The table below lists 20 films that contain nickel with their density of states near the Fermi level and work function, all calculated with r2SCAN+rVV10 in VASP. The crystal structures were relaxed with r2SCAN beforehand, and these calculations use those geometries.

```
crystal,crystal structure,film,DOS within 0.2 eV of the Fermi level (states/eV per atom),work function (eV)
ZnNi(110),P4/mmm,9.4 Å,0.5,4.6
NiCu2Ag(100),I-4m2,7.4 Å,0.6,4.6
NiPdSi2(110),Pmm2,6.8 Å,0.3,4.9
NiIrSiGe(110),Pmm2,6.8 Å,0.4,4.8
Ni2Si(111),antifluorite,15.2 Å,0.6,4.6
TiNi3(111),Cu3Au type,6.2 Å,0.9,5.0
NiAs2(100),Pnnm,4.7 Å,0.6,5.0
NiCuSb2(11-20),P-3m1,8.1 Å,0.4,4.6
Ni2Cu5(100),C2/m,8.2 Å,0.6,4.6
NiPtSi2(100),Pmn2_1,7.0 Å,0.4,5.0
HfNiGe2(100),Pmn2_1,3.9 Å,0.4,5.0
GaNiIrBi(100),Pmn2_1,7.8 Å,0.5,4.4
NiSi(010),Pmmn,11.4 Å,0.3,5.1
Ni3S2(0001),R32,9.3 Å,0.8,5.4
Li2InNi(110),F-43m,10.8 Å,0.5,3.9
TiNiGe2(100),Pmn2_1,7.7 Å,0.6,4.5
NiIrSi2(100),Pmn2_1,6.9 Å,0.5,5.0
NiPtGe2(100),Pmn2_1,5.4 Å,0.5,4.7
CoNiSi2(010),Pmc2_1,17.3 Å,0.4,4.2
NiSi2P3(100),Imm2,5.2 Å,0.4,5.2
```

For this set, knowing the density of states near the Fermi level tells you little about the work function. Ni3S2(0001) has the largest work function in the table at 5.4 eV, and Li2InNi(110) the smallest work function at 3.9 eV.